## Calculated net spin moments per atom of crystals of space group P4_2nm that contain fluorine

This memo collects calculated net spin moments per atom for 10 crystals of space group P4_2nm that contain fluorine. The calculations were run with r2SCAN in VASP. The structures used here come from an earlier relaxation with PBE+U. The mean atomic mass column follows from the chemical formula and does not depend on the calculations.

| crystal | net moment per atom (μB) | mean atomic mass (u) |
|---|---|---|
| LiVFeF6 | 0.0 | 25.30 |
| LiNiRhF6 | 0.2 | 31.39 |
| NaCrHgF6 | 0.3 | 43.28 |
| MnCuAgF6 | 0.3 | 37.82 |
| VNiCuF6 | 0.5 | 31.91 |
| ZnFeCuF6 | 0.6 | 33.20 |
| NaCrNiF6 | 0.6 | 27.52 |
| VFeAgF6 | 0.7 | 36.52 |
| CrFeAgF6 | 0.8 | 36.63 |
| NaMnCoF6 | 0.8 | 27.87 |

Knowing the net spin moment per atom of a crystal in this table says little about its mean atomic mass.